Density, volume per atom and minimum direct gap of crystals that contain oxygen

Using PBE+U in the unnamed plane-wave code, the density, volume per atom and minimum direct gap were calculated for 14 crystals that contain oxygen, and the results are tabulated below.

```
crystal	density (g/cm³)	volume per atom (Å³)	minimum direct gap (eV)
Ca2ZrTiO6 (I4/m)	4.2	12.5	3.2
Li2WGeO6 (P4/m)	5.9	10.4	2.1
SnSiO4 (F-43m)	2.6	22.8	2.8
La2TiPbO6 (R-3)	6.8	15.5	2.4
Si2SnO6 (C222)	3.0	16.5	3.2
NaLaZrTiO6 (P2/m)	5.1	12.9	2.8
Zr2HfSiO8 (Cmm2)	6.1	11.7	2.6
YScO3 (cubic perovskite)	4.7	12.9	2.4
ZrTi2Pb3O9 (P4/mmm)	7.9	13.3	2.2
SrCaTi2O6 (Pmm2)	4.3	12.3	2.7
SnPbO3 (cubic perovskite)	8.9	14.0	2.1
TiSiO4 (F-43m)	1.8	21.0	4.3
HfTi2Pb3O9 (P4/mmm)	8.7	13.2	2.2
HfGeO4 (P-4m2)	8.0	10.9	1.0
```

Values of minimum direct gap range from 1.0 eV for HfGeO4 to 4.3 eV for TiSiO4. The density and the minimum direct gap broadly run in opposite directions: crystals with a higher density generally have a smaller minimum direct gap.

For Ca2ZrTiO6 and SnSiO4 the order is different: Ca2ZrTiO6 has the higher density (4.2 g/cm³ versus 2.6 g/cm³), while its minimum direct gap (3.2 eV) is larger than that of SnSiO4 (2.8 eV). The mean minimum direct gap is 3.2 eV over the 4 crystals that contain silicon and 2.3 eV over the remainder.